## Results for crystals of space group Pm: volume per atom, formation energy and density

We calculated volume per atom, formation energy and density for 10 crystals of space group Pm with r2SCAN in VASP, and the results are collected in the table below. Unlike the other columns, mean atomic mass follows from the chemical formula alone.

```
crystal       volume per atom (Å³)  formation energy (eV/atom)  mean atomic mass (u)  density (g/cm³)
GaIn2Sb3                      33.1                      −0.223                 110.8            5.560
Al3Ga2InSb6                   30.2                      −0.235                  88.8            4.883
W3MoSi7Ge                     13.6                      −0.280                  76.4            9.310
TiCo2PtSi4                    13.5                      −0.439                  59.1            7.301
Zr2HfNiSi4                    16.6                      −0.617                  66.5            6.638
Zn4Cd4Te5Se3                  29.4                      −0.629                  99.1            5.607
Mg3CdSe2S2                    25.0                      −1.359                  50.9            3.380
ZrHf2CN2                      12.0                      −1.763                  81.4           11.250
Ta3VO10                       13.4                      −2.931                  53.8            6.665
HfTi2SiO8                     10.3                      −3.297                  35.9            5.801
```

The volume per atom is largest for GaIn2Sb3, at 33.1 Å³, and smallest for HfTi2SiO8, at 10.3 Å³. Sorting by formation energy mostly sorts by volume per atom as well: crystals with a higher formation energy generally show a larger volume per atom. W3MoSi7Ge and Zn4Cd4Te5Se3 are a case where it does not hold. W3MoSi7Ge has −0.280 eV/atom for formation energy and Zn4Cd4Te5Se3 has −0.629 eV/atom, yet the volume per atom of W3MoSi7Ge is smaller, at 13.6 Å³ against 29.4 Å³. Likewise, TiCo2PtSi4 has a higher formation energy than Mg3CdSe2S2 (−0.439 eV/atom against −1.359 eV/atom), but a volume per atom that is smaller (13.5 Å³ against 25.0 Å³). Zr2HfNiSi4 and Zn4Cd4Te5Se3 have nearly the same formation energy (−0.617 eV/atom and −0.629 eV/atom), but their values for volume per atom differ clearly: 16.6 Å³ against 29.4 Å³. Averaged over the 4 crystals that contain silicon, the volume per atom is 13.5 Å³. The others average 23.9 Å³.